# Band gap and effective electron mass of crystals of space group Cm

This table holds calculated band gap and effective electron mass for 8 crystals of space group Cm. The calculations used r2SCAN and were run in the unnamed plane-wave code. Structures were taken from an earlier relaxation with PBEsol. Mean atomic mass comes from the chemical formula, not from the calculations.

<table>
<tr><th>crystal</th><th>mean atomic mass (u)</th><th>band gap (eV)</th><th>electron mass (mₑ)</th></tr>
<tr><td>ZnCd2HgSe4</td><td>100.8</td><td>0.3</td><td>0.078</td></tr>
<tr><td>CdSn5O6</td><td>66.8</td><td>0.6</td><td>0.289</td></tr>
<tr><td>ZnCd3HgTe5</td><td>124.1</td><td>0.9</td><td>0.077</td></tr>
<tr><td>Si5SnC6</td><td>27.6</td><td>1.2</td><td>0.300</td></tr>
<tr><td>Al2GaInS6</td><td>43.1</td><td>1.5</td><td>0.584</td></tr>
<tr><td>MnCdSe2</td><td>81.3</td><td>1.5</td><td>0.185</td></tr>
<tr><td>La2TaSbO8</td><td>59.0</td><td>3.8</td><td>1.446</td></tr>
<tr><td>ZrHfGe2O8</td><td>45.2</td><td>4.2</td><td>0.538</td></tr>
</table>

A larger band gap tends to go with a larger effective electron mass. This is a tendency, not a strict rule. MnCdSe2 and Si5SnC6 go against this tendency. MnCdSe2 has the larger band gap of the two (1.5 eV against 1.2 eV). Yet its effective electron mass is smaller: 0.185 mₑ against 0.300 mₑ.